# Screening of crystals that contain titanium: volume per atom and formation energy

The table below lists the volume per atom and formation energy of 11 crystals that contain titanium, calculated with RPBE in VASP. The mean atomic mass is determined by the formula of each crystal and is therefore independent of the calculations.

<table>
<tr><th>crystal</th><th>volume per atom (Å³)</th><th>mean atomic mass (u)</th><th>formation energy (eV/atom)</th></tr>
<tr><td>HfTi2W3N6 (P3m1)</td><td>10.505</td><td>75.82</td><td>−0.6399</td></tr>
<tr><td>Hf2TiTaN4 (I-4m2)</td><td>11.159</td><td>80.23</td><td>−1.3407</td></tr>
<tr><td>TiMoN (R3m)</td><td>12.501</td><td>52.61</td><td>−0.6504</td></tr>
<tr><td>Ti2PN (R-3m)</td><td>12.634</td><td>35.18</td><td>−1.1979</td></tr>
<tr><td>TiVSi2 (Cmmm)</td><td>14.080</td><td>38.74</td><td>−0.3794</td></tr>
<tr><td>Ti2CoPt (P4/mmm)</td><td>14.896</td><td>87.44</td><td>−0.5631</td></tr>
<tr><td>Ti2TaNbAl8Ni4 (Fmm2)</td><td>14.954</td><td>51.26</td><td>−0.3028</td></tr>
<tr><td>ZrTi2VSi4 (Pmmm)</td><td>15.377</td><td>43.78</td><td>−0.4144</td></tr>
<tr><td>ZrTi2VSi2Ge2 (Pmmm)</td><td>16.181</td><td>54.92</td><td>−0.3746</td></tr>
<tr><td>ZrTi2VSi2Ge2 (Pmm2)</td><td>16.205</td><td>54.92</td><td>−0.3810</td></tr>
<tr><td>Ti2TaAl5 (P4/mmm)</td><td>16.496</td><td>51.45</td><td>−0.3490</td></tr>
</table>

Crystals with a larger volume per atom tend to have a higher formation energy as well, although the trend is not without exceptions. An exception is ZrTi2VSi2Ge2 (Pmm2). Its volume per atom (16.205 Å³) is larger than that of Ti2TaNbAl8Ni4 (14.954 Å³), yet its formation energy, −0.3810 eV/atom, is lower than the −0.3028 eV/atom of Ti2TaNbAl8Ni4.